Calculations with r2SCAN+D3(BJ)-ATM in the unnamed plane-wave code give the work function, surface energy and mean nearest-neighbour distance of the 7 films with (110) faces listed below.

| crystal | crystal structure | film | work function (eV) | surface energy (J/m²) | mean nearest-neighbour distance (Å) |
|---|---|---|---|---|---|
| TiAl2Ag(110) | P4/mmm | 6.1 Å | 4.3 | 1.7 | 2.7637 |
| PdPt2(110) | I4/mmm | 9.8 Å | 5.5 | 2.2 | 2.7315 |
| Mo(110) | bcc | 19.9 Å | 4.6 | 3.3 | 2.6871 |
| Sc5As4Se(110) | I4/m | 18.1 Å | 3.8 | 1.4 | 2.6390 |
| AlCu8(110) | I4/mmm | 10.8 Å | 4.5 | 2.0 | 2.5026 |
| ZrTiC2(110) | P4/mmm | 11.4 Å | 4.1 | 1.8 | 2.2033 |
| IrO2(110) | Pa-3 | 6.9 Å | 5.3 | 2.4 | 1.9303 |

The largest work function belongs to PdPt2(110) (5.5 eV), the smallest work function to Sc5As4Se(110) (3.8 eV). In general, the surface energy is higher where the work function is larger, though not in every case. Compare PdPt2(110) with Mo(110): a larger work function for PdPt2(110) (5.5 eV against 4.6 eV) comes with a lower surface energy (2.2 J/m² against 3.3 J/m²).